# Computed volume per atom and band gap for a set of crystals of four elements

Using GPAW 26.7.0 at the PBE level, we have calculated the volume per atom and band gap of 13 crystals of four elements. The results are collected in the table below.

| crystal | structure | volume per atom (Å³) | band gap (eV) |
|---|---|---|---|
| CsLiBrCl | P4/nmm | 32.286 | 4.140 |
| Sr2ZrHfO6 | C2/m | 14.084 | 3.755 |
| ZrHf2TiO8 | P-42m | 10.996 | 3.373 |
| Hf2Si2SO7 | Cm | 12.618 | 3.364 |
| NaScHf2O6 | I-42m | 12.671 | 3.132 |
| CsRbGa2S4 | C2 | 31.863 | 2.913 |
| NaLaHf2O6 | Fm-3m | 14.040 | 2.635 |
| ZrAl2PbO6 | P4/mmm | 10.497 | 1.886 |
| Si4GePbN8 | F-43m | 9.844 | 1.785 |
| ReMo3Sb2S4 | Pm | 19.276 | 0.000 |
| GaGeBiS4 | I-4m2 | 22.327 | 0.000 |
| VCrW2N4 | Pmm2 | 9.383 | 0.000 |
| KTiSO | Pmm2 | 22.337 | 0.000 |

A mean band gap of 3.252 eV is obtained for the 5 crystals that contain hafnium, as opposed to 1.341 eV for the rest of the set. Within this set, the band gap shows no evident dependence on the volume per atom.

As is typical of PBE, the calculated band gaps are expected to lie below experimental values. These calculations give no indication of whether each crystal can be synthesised, and some of them have so far been proposed only on paper.